# Density and lattice parameter a of crystals of space group P-4m2

The table lists the density and lattice parameter a of 11 crystals of space group P-4m2, calculated with r2SCAN+D3(BJ) in the unnamed plane-wave code. The mean atomic mass column is derived from the formula, not from the calculations.

| crystal | density (g/cm³) | a (Å) | mean atomic mass (u) |
|---|---|---|---|
| GaAlN2 | 4.80 | 3.129 | 31.18 |
| Hf3WO8 | 10.99 | 3.558 | 70.61 |
| GaAlSb2 | 4.92 | 4.334 | 85.06 |
| GaInSb2 | 5.65 | 4.455 | 107.02 |
| Zn2SeS | 4.83 | 3.888 | 60.45 |
| Zr3WO8 | 7.51 | 3.574 | 48.79 |
| MgZnO2 | 4.33 | 3.230 | 30.42 |
| Zr2HfWO8 | 8.66 | 3.568 | 56.06 |
| Mg2SeS | 2.76 | 4.084 | 39.91 |
| In2AsP | 5.21 | 4.228 | 83.88 |
| ZrHf2WO8 | 9.82 | 3.563 | 63.34 |

Of all entries, GaInSb2 has the largest lattice parameter a (4.455 Å) and GaAlN2 the smallest lattice parameter a (3.129 Å). The lattice parameter a and the mean atomic mass tend to rise together across the table. An exception appears when Mg2SeS is compared with Hf3WO8. With a lattice parameter a of 4.084 Å against 3.558 Å, Mg2SeS has the larger lattice parameter a, while its mean atomic mass (39.91 u) is lower than that of Hf3WO8 (70.61 u). For the 5 crystals that contain oxygen, the mean lattice parameter a is 3.499 Å, against 4.020 Å for the rest.